Calculated density of states near the Fermi level and defect formation energy of nickel vacancies

Calculations with PBEsol in Quantum ESPRESSO 7.5 gave the density of states near the Fermi level and defect formation energy listed here for 9 nickel vacancies.

```
crystal   crystal structure                                                                 defect  DOS within 0.4 eV of the Fermi level (states/eV per atom)  defect formation energy (eV)
CoNi3Si8               Cmmm                             Ni vacancy (site 1 of 2), cell of 23 atoms                                                        0.3                          2.64
CoNiB2                 Amm2                                           Ni vacancy, cell of 23 atoms                                                        0.5                          2.02
ZnNi2Cu             Heusler                                           Ni vacancy, cell of 31 atoms                                                        0.5                          0.96
TiAlNi2             Heusler                                           Ni vacancy, cell of 31 atoms                                                        0.8                          1.37
NiAs              NiAs type                                           Ni vacancy, cell of 31 atoms                                                        0.6                          0.13
CoNiB                  Fmmm  Ni vacancy, −2.4% biaxial strain in the (100) plane, cell of 23 atoms                                                        0.8                          1.36
V13Ni3               P4/mmm                             Ni vacancy (site 1 of 3), cell of 31 atoms                                                        1.2                          2.62
Al2NiRu              P4/mmm    Ni vacancy, −3% biaxial strain in the (001) plane, cell of 31 atoms                                                        0.4                          1.29
KNi2Se2              I4/mmm                                           Ni vacancy, cell of 24 atoms                                                        1.0                          0.32
```

In this set, the density of states near the Fermi level did not follow the defect formation energy in any recognisable pattern. Of all entries, the defect formation energy was highest for the Ni vacancy in CoNi3Si8 (2.64 eV) and lowest for the Ni vacancy in NiAs (0.13 eV).

The defects were neutral, and their energies were for atoms exchanged with the pure elements.